### Crystals of space group Pmmm compared by density and volume per atom

For 13 crystals of space group Pmmm, the density and volume per atom were calculated with PBEsol, using VASP. The results are collected in the table that follows.

| crystal | density (g/cm³) | volume per atom (Å³) |
|---|---|---|
| HfTi3C2N2 | 7.596 | 10.223 |
| TaNbO5 | 6.095 | 13.771 |
| Zr2TaMoB8 | 8.022 | 9.415 |
| ScInN2 | 6.556 | 11.890 |
| TiNbAl2Co2Pt2 | 10.560 | 13.813 |
| Co2PdRuSi8 | 5.522 | 13.784 |
| Al2GaInNi4 | 7.810 | 12.579 |
| Cs2GeSnBrCl5 | 3.749 | 31.637 |
| YHfC4 | 8.664 | 10.077 |
| HfMoB4 | 9.601 | 9.157 |
| HfPtSi2 | 11.752 | 15.181 |
| MnCoPt2 | 15.704 | 13.325 |
| FeCoNi2Pt4 | 16.177 | 12.991 |

The spread in volume per atom is bounded by HfMoB4, at 9.157 Å³, and Cs2GeSnBrCl5, at 31.637 Å³. The density does not appear to follow the volume per atom in any recognisable way here. To obtain the density, one divides the mean atomic mass by the volume per atom. When these are expressed in u and Å³ respectively, the quotient multiplied by 1.6605 gives g/cm³. TiNbAl2Co2Pt2 and Co2PdRuSi8 have nearly the same volume per atom, 13.813 Å³ and 13.784 Å³, but clearly different densities: 10.560 g/cm³ and 5.522 g/cm³.